Band gap, mean nearest-neighbour distance, density of states near the Fermi level and Fermi velocity for a set of crystals that contain magnesium

This data set holds 9 crystals that contain magnesium with their band gap, mean nearest-neighbour distance, density of states near the Fermi level and Fermi velocity, all calculated with r2SCAN using VASP.

| crystal | structure | band gap (eV) | mean nearest-neighbour distance (Å) | DOS within 0.2 eV of the Fermi level (states/eV per atom) | mean Fermi velocity (×10⁵ m/s) |
|---|---|---|---|---|---|
| LaMgAg2 | Heusler | 0.000 | 3.129 | 0.9 | 4.205 |
| Mg2PdPt | Heusler | 0.000 | 2.721 | 0.3 | 8.178 |
| MgZn | CsCl type | 0.000 | 2.821 | 0.3 | 13.230 |
| MgGeSb2 | R-3m | 0.000 | 2.895 | 0.5 | 7.565 |
| LaMg | CsCl type | 0.000 | 3.445 | 1.0 | 3.471 |
| Mg2Bi | P6/mmm | 0.000 | 3.098 | 0.5 | 9.857 |
| MgAlAu | half-Heusler | 0.000 | 2.676 | 0.4 | 10.590 |
| Mg2AgGe | F-43m | 0.000 | 2.909 | 0.4 | 8.708 |
| Mg3Ni | Cu3Au type | 0.000 | 2.904 | 0.4 | 7.687 |

- At the two ends of the range of mean nearest-neighbour distance stood LaMg with 3.445 Å and MgAlAu with 2.676 Å.
- A larger mean nearest-neighbour distance tended to go with a higher density of states near the Fermi level in this table.
- An example that did not follow was MgZn against MgAlAu. The mean nearest-neighbour distance was 2.821 Å for MgZn and 2.676 Å for MgAlAu, yet the density of states near the Fermi level of MgZn (0.3 states/eV per atom) was lower than that of MgAlAu (0.4 states/eV per atom).
- Another exception was found for Mg2AgGe, which had a larger mean nearest-neighbour distance than MgGeSb2 (2.909 Å and 2.895 Å) but a density of states near the Fermi level that was lower (0.4 states/eV per atom and 0.5 states/eV per atom).